We calculated the maximum atomic spin moments for 8 crystals of space group P-3m1, using PBE in ABINIT 10.8.3, and collected the results in the table that follows. The mean atomic mass column is different from the others, since it comes straight from the formula rather than from any calculation.

```
crystal,mean atomic mass (u),max. spin moment of an atom (μB)
LuScTi2O6,41.17,0.44
WMoSb2,130.83,0.36
VWSb2,119.58,1.56
Cs4VBiCl12,67.61,0.41
CoRu,80.00,1.56
CrWSb2,119.84,2.81
Rb4CoAuC4,64.58,0.49
Ti2CrN3,31.63,2.26
```

In this table the mean atomic mass and the maximum atomic spin moment don't show any clear relation to each other.